The formation energy, density and mean nearest-neighbour distance of 10 crystals that contain tellurium are given in the table. All of them were obtained from calculations with PBEsol in VASP.

```
crystal              formation energy (eV/atom)  density (g/cm³)  mean nearest-neighbour distance (Å)
LaTeO (Cmce)                            −2.4417            6.832                                2.553
Ga2Tl2TeSe2S (Fmm2)                     −0.4833            6.931                                2.607
Cd3Te2Se (I-4m2)                        −0.4274            5.782                                2.734
CdTe (P6_3mc)                           −0.3767            5.822                                2.811
ZrCu2PbTe4 (Pm)                         −0.3683            7.316                                2.647
NiPdTe2Se2 (P2/m)                       −0.3137            7.703                                2.467
PtSn3Te2Se3S3 (Pm)                      −0.3071            6.266                                2.598
Ge5Te2Se2S (Imm2)                       −0.1526            5.786                                2.679
CdCu2SnTe4 (Aem2)                       −0.1218            6.085                                2.601
TeSe (Imma)                              0.0710            6.448                                2.875
```

Knowing the mean nearest-neighbour distance of a crystal here tells you little about its formation energy. Of the crystals in the table, TeSe has the highest formation energy (0.0710 eV/atom) and LaTeO the lowest formation energy (−2.4417 eV/atom).

These calculations say nothing about whether every one of these crystals can be synthesised, and some exist only on paper.